For 7 point defects in crystals that contain titanium, we collect here the maximum atomic spin moment and maximum gap near the Fermi level as calculated with LDA using VASP 6.6.1. The crystal structures had been relaxed beforehand with r2SCAN.

```
crystal    crystal structure                                      defect  max. spin moment of an atom (μB)  max. gap near the Fermi level (eV)
TiO2                I4_1/amd                  Au-doped, cell of 30 atoms                               0.4                                0.93
SrTiO3                I4/mcm                  Ir-doped, cell of 40 atoms                               0.5                                0.95
PbTiO3                  P4mm                  Rh-doped, cell of 40 atoms                               0.7                                1.41
Zr3TiO8                P-43m                  Bi-doped, cell of 48 atoms                               0.2                                1.56
MgTiO3                     –  Ti-on-Mg antisite, sheet, cell of 30 atoms                               0.8                                2.77
Zr2HfTiO8              I-42m                  Nb-doped, cell of 60 atoms                               0.7                                2.86
HfTiO4                Pmc2_1           Hf interstitial, cell of 25 atoms                               0.1                                3.25
```

Knowing the maximum atomic spin moment of a crystal here tells us little about its maximum gap near the Fermi level.